### Calculated distance to the site's neighbours and change in volume per atom of point defects in crystals that contain carbon

This section reports the distance to the site's neighbours and change in volume per atom of 16 point defects in crystals that contain carbon. The values were calculated with VASP 6.6.1, using r2SCAN+rVV10.

| crystal | crystal structure | defect | mean distance to neighbours (Å) | change in volume (%) |
|---|---|---|---|---|
| C | R-3m | 6.25% N | 1.41 | -2.34 |
| TaNbC2 | P-6m2 | 25% O | 2.18 | -0.70 |
| Sc3PbC | P4/mmm | 25% N, −1.5% biaxial strain in the (001) plane | 2.25 | -0.57 |
| Si4SnC | P3m1 | O-doped, −1.6% biaxial strain in the (0001) plane, cell of 24 atoms | 2.52 | -0.52 |
| Ti2Te2C | I4/mmm | Sb-doped, cell of 25 atoms | 2.84 | -0.34 |
| Ti2Ta3C5 | C2/m | 16.7% Nb | 2.22 | 0.08 |
| VWCN | R3m | 25% O | 2.27 | 0.81 |
| TaSi5C6 | P3m1 | Ga-doped, cell of 48 atoms | 2.00 | 0.83 |
| Ti5C2N3 | R-3m | 25% B | 2.20 | 1.15 |
| ZrHf2CN | R3m | 25% B | 2.32 | 1.25 |
| Ti6AlGaC2 | P4/mmm | 16.7% Mg | 2.10 | 1.43 |
| TiSi6C7 | R3m | 16.7% Al | 2.00 | 2.38 |
| Al4C3 | R-3m | As-doped, +1.5% biaxial strain in the (0001) plane, cell of 28 atoms | 2.32 | 2.63 |
| Pb2Se2C | I-4m2 | As-doped, cell of 25 atoms | 2.78 | 3.81 |
| GeSnC2 | P3m1 | 25% Sb | 2.15 | 4.49 |
| Si2GeC | P3m1 | As-doped, cell of 32 atoms | 2.43 | 4.58 |

No tendency linking the distance to the site's neighbours to the change in volume per atom could be identified from these data.